The table below lists minimum direct gap, density, mean nearest-neighbour distance and formation energy for 10 crystals that contain zinc, all calculated with PBEsol in ABINIT.

<table>
<tr><th>crystal</th><th>structure</th><th>minimum direct gap (eV)</th><th>density (g/cm³)</th><th>mean nearest-neighbour distance (Å)</th><th>formation energy (eV/atom)</th></tr>
<tr><td>Zn2HgTe3</td><td>I-4m2</td><td>0.39</td><td>6.6</td><td>2.665</td><td>-0.30</td></tr>
<tr><td>Mg2ZnCdSe4</td><td>P3m1</td><td>1.20</td><td>4.4</td><td>2.529</td><td>-0.90</td></tr>
<tr><td>MgZnSe2</td><td>P3m1</td><td>1.57</td><td>4.2</td><td>2.472</td><td>-0.92</td></tr>
<tr><td>Zn3HgSeS3</td><td>P3m1</td><td>0.78</td><td>5.5</td><td>2.363</td><td>-0.60</td></tr>
<tr><td>Zn3CdSeS3</td><td>P3m1</td><td>1.30</td><td>4.7</td><td>2.360</td><td>-0.72</td></tr>
<tr><td>Zn2HgS3</td><td>R3m</td><td>0.68</td><td>5.6</td><td>2.351</td><td>-0.59</td></tr>
<tr><td>ZnS</td><td>P6_3mc</td><td>2.10</td><td>4.2</td><td>2.317</td><td>-0.83</td></tr>
<tr><td>ZnGa4CdO8</td><td>F-43m</td><td>2.06</td><td>6.3</td><td>2.003</td><td>-1.78</td></tr>
<tr><td>MgZnO2</td><td>Fmm2</td><td>1.81</td><td>4.3</td><td>1.968</td><td>-2.05</td></tr>
<tr><td>ZnCdGe2O6</td><td>R3</td><td>2.11</td><td>6.6</td><td>1.928</td><td>-1.57</td></tr>
</table>

A larger minimum direct gap goes, on the whole, with a lower formation energy. ZnS runs against this tendency: its minimum direct gap of 2.10 eV is larger than that of MgZnSe2 (1.57 eV), yet its formation energy, -0.83 eV/atom, is higher than the -0.92 eV/atom of MgZnSe2. Also at odds with the tendency is ZnCdGe2O6 relative to MgZnO2. Its minimum direct gap (2.11 eV) is larger than that of MgZnO2 (1.81 eV), and still its formation energy (-1.57 eV/atom) is higher than the value for MgZnO2 (-2.05 eV/atom).

Not all of these crystals need exist outside of calculations, since calculations of this kind do not show whether they can be made.